Computed effective electron mass and band gap for crystals of space group P-3m1

The table lists effective electron mass and band gap for 11 crystals of space group P-3m1, calculated with SCAN in VASP.

```
crystal    electron mass (mₑ)  band gap (eV)
Cs2PtF6                  3.48           3.35
Li2AlRhO4                0.89           1.89
Nb2Pb4O9                 0.52           2.60
CaMg2S3                  0.49           3.28
LaAl2BiO6                0.49           2.46
Al2GaInS6                0.47           1.27
Li2InRhO4                0.44           0.89
BaHfSb2O8                0.43           3.02
LaLuAl2O6                0.40           3.91
KAgCl2                   0.39           3.12
KAgI2                    0.26           2.76
```

Of all entries, Cs2PtF6 shows the largest effective electron mass (3.48 mₑ) and KAgI2 the smallest (0.26 mₑ). No clear link between band gap and effective electron mass appears in these data.